Each row gives one of 12 sheets that contain zirconium. The columns hold the mean nearest-neighbour distance, energy above the bulk and layer spacing, as calculated with PET-OMat-S+D3(BJ) in UPET 0.3.1.

| crystal | form | mean nearest-neighbour distance (Å) | energy above the bulk (J/m²) | layer spacing (Å) |
|---|---|---|---|---|
| ZrSn3Se8 | 2 layers | 2.7080 | 0.39 | 6.0228 |
| ZrSe2 | 2 layers | 2.6885 | 0.47 | 6.0543 |
| ZrHfSnSe6 | 2 layers | 2.6878 | 0.41 | 6.0844 |
| Zr2HfSe6 | 2 layers | 2.6731 | 0.46 | 6.0650 |
| ZrHfSe4 | 3 layers | 2.6721 | 0.47 | 6.0571 |
| ZrHf3Se8 | 2 layers | 2.6705 | 0.45 | 6.0823 |
| Zr2Se3S | 2 layers | 2.6219 | 0.45 | 5.9957 |
| ZrCl2 | 3 layers | 2.5977 | 0.33 | 6.4546 |
| ZrS2 | 3 layers | 2.5590 | 0.44 | 5.7188 |
| Zr3HfS8 | 2 layers | 2.5476 | 0.43 | 5.7344 |
| ZrHfS4 | 2 layers | 2.5423 | 0.43 | 5.7374 |
| ZrHfTeO3 | 2 layers | 2.1705 | 0.49 | 8.0037 |

- The largest layer spacing here is 8.0037 Å, for ZrHfTeO3. The smallest is 5.7188 Å, for ZrS2.
- Knowing the energy above the bulk of a crystal in this table says little about its layer spacing.
- The mean layer spacing is 5.7966 Å for the 4 crystals that contain sulfur. It is 6.3530 Å for the remaining ones.